We calculated the mean nearest-neighbour distance, shear modulus, lattice parameter c and bulk modulus of 9 crystals of the NiAs type that contain arsenic with PBEsol, using VASP, and collect the results in the table below.

| crystal | mean nearest-neighbour distance (Å) | shear modulus (GPa) | c (Å) | bulk modulus (GPa) |
|---|---|---|---|---|
| InAs | 2.843 | 24.44 | 6.78 | 69.62 |
| LaAs | 3.093 | 33.75 | 7.51 | 66.33 |
| NiAs | 2.420 | 53.54 | 4.95 | 154.59 |
| TiAs | 2.578 | 68.71 | 6.08 | 127.05 |
| CoAs | 2.376 | 83.56 | 4.95 | 185.46 |
| VAs | 2.474 | 90.26 | 6.54 | 158.09 |
| NbAs | 2.629 | 99.55 | 7.01 | 173.00 |
| TaAs | 2.609 | 111.18 | 7.03 | 187.59 |
| MoAs | 2.540 | 117.80 | 6.71 | 201.11 |

Values of the bulk modulus span the interval between 66.33 GPa, found for LaAs, and 201.11 GPa, found for MoAs. The bulk modulus and the shear modulus are positively correlated: where the bulk modulus is higher, the shear modulus is usually higher too. Comparing InAs and LaAs shows a deviation from this behaviour, since InAs combines a higher bulk modulus (69.62 GPa against 66.33 GPa) with a shear modulus that is lower (24.44 GPa against 33.75 GPa).